For 18 films with (100) faces, the table reports electron affinity, ionisation energy and minimum direct gap as obtained from calculations with LDA. These calculations were carried out in SIESTA. The geometries used here come from an earlier relaxation with r2SCAN.

| crystal | crystal structure | film | electron affinity (eV) | ionisation energy (eV) | minimum direct gap (eV) |
|---|---|---|---|---|---|
| CuAsS(100) | Pnma | 11.3 Å | 4.4 | 4.61 | 0.3 |
| Ba2Sr2P2O(100) | I4/mmm | 9.6 Å | 0.6 | 1.73 | 1.2 |
| SiC(100) | C2/m | 14.9 Å | 3.8 | 4.37 | 0.9 |
| Sr4MgZnN4(100) | Cmmm | 10.8 Å | 2.5 | 2.72 | 0.2 |
| Cd5Se2S3(100) | I-4m2 | 4.2 Å | 4.0 | 6.05 | 2.1 |
| Ga3Sb2P(100) | Imm2 | 4.2 Å | 3.9 | 5.14 | 1.5 |
| KNa2AsO4(100) | I-42m | 5.7 Å | 2.6 | 5.90 | 3.3 |
| HfNbO4(100) | P-42_1m | 9.6 Å | 4.2 | 4.63 | 0.5 |
| Ga5P4N(100) | Imm2 | 7.4 Å | 4.1 | 5.50 | 1.6 |
| Al2GaInN4(100) | I-4 | 4.5 Å | 3.8 | 4.66 | 0.9 |
| CsAg3S2(100) | C2/m | 14.6 Å | 3.7 | 4.20 | 0.5 |
| Sr2HfSnO6(100) | I4/m | 11.4 Å | 3.5 | 6.14 | 2.7 |
| ZnSiN2(100) | Pna2_1 | 7.9 Å | 3.5 | 5.68 | 2.2 |
| MgZn4S5(100) | Imm2 | 7.6 Å | 3.5 | 6.34 | 2.8 |
| Ga2InSb3(100) | I-4m2 | 8.8 Å | 4.1 | 4.58 | 0.5 |
| TaAlO4(100) | C2/m | 5.8 Å | 3.7 | 7.88 | 4.3 |
| Ga2SeS(100) | Pmn2_1 | 9.3 Å | 4.3 | 5.34 | 1.4 |
| Sr2Ca2BiSbO(100) | I4mm | 9.5 Å | 1.9 | 2.41 | 0.5 |

Of the crystals listed, TaAlO4(100) has the largest minimum direct gap, at 4.3 eV. The smallest minimum direct gap belongs to Sr4MgZnN4(100), at 0.2 eV. In most cases, a higher ionisation energy goes with a larger minimum direct gap. A counterexample is found in CuAsS(100) and Ba2Sr2P2O(100). With 4.61 eV against 1.73 eV, CuAsS(100) has the higher ionisation energy. With 0.3 eV against 1.2 eV, its minimum direct gap is still smaller than that of Ba2Sr2P2O(100).